Here we report calculated mean nearest-neighbour distance, minimum direct gap and formation energy for 8 crystals that contain indium. All values come from LDA calculations run in Quantum ESPRESSO.

```json
[
  {"crystal": "ScAlInN3", "structure": "C2/m", "mean nearest-neighbour distance (Å)": 2.0819, "minimum direct gap (eV)": 2.6, "formation energy (eV/atom)": -1.1671},
  {"crystal": "ScInO3", "structure": "P3m1", "mean nearest-neighbour distance (Å)": 2.0916, "minimum direct gap (eV)": 2.4, "formation energy (eV/atom)": -2.8120},
  {"crystal": "AlIn3O6", "structure": "R3", "mean nearest-neighbour distance (Å)": 1.9757, "minimum direct gap (eV)": 2.0, "formation energy (eV/atom)": -2.2509},
  {"crystal": "AlGaInN3", "structure": "P2_1", "mean nearest-neighbour distance (Å)": 1.9288, "minimum direct gap (eV)": 1.8, "formation energy (eV/atom)": -0.8984},
  {"crystal": "InAlN2", "structure": "P-6m2", "mean nearest-neighbour distance (Å)": 2.0337, "minimum direct gap (eV)": 1.6, "formation energy (eV/atom)": -0.6227},
  {"crystal": "Sc3AlInN5", "structure": "R3m", "mean nearest-neighbour distance (Å)": 2.1781, "minimum direct gap (eV)": 1.5, "formation energy (eV/atom)": -1.6508},
  {"crystal": "AlGa2In3N6", "structure": "P31m", "mean nearest-neighbour distance (Å)": 1.9516, "minimum direct gap (eV)": 0.7, "formation energy (eV/atom)": -0.5683},
  {"crystal": "Ga2InN3", "structure": "P3m1", "mean nearest-neighbour distance (Å)": 1.9513, "minimum direct gap (eV)": 0.6, "formation energy (eV/atom)": -0.5221}
]
```

- Ga2InN3 has the highest formation energy in the table, at -0.5221 eV/atom, and ScInO3 has the lowest formation energy, at -2.8120 eV/atom.
- The formation energy and the minimum direct gap largely run against each other here: a higher formation energy usually comes with a smaller minimum direct gap.
- ScAlInN3 and AlIn3O6 run against this pattern. ScAlInN3 has the higher formation energy (-1.1671 eV/atom vs. -2.2509 eV/atom), and still its minimum direct gap, 2.6 eV, is larger than the 2.0 eV found for AlIn3O6.
- AlGaInN3 and Sc3AlInN5 form a further exception. At -0.8984 eV/atom, AlGaInN3 has a higher formation energy than Sc3AlInN5, which reaches -1.6508 eV/atom. Its minimum direct gap, however, is larger than that of Sc3AlInN5, with 1.8 eV against 1.5 eV.
- The 3 crystals that contain gallium have a mean formation energy of -0.6629 eV/atom, compared with -1.7007 eV/atom for the rest.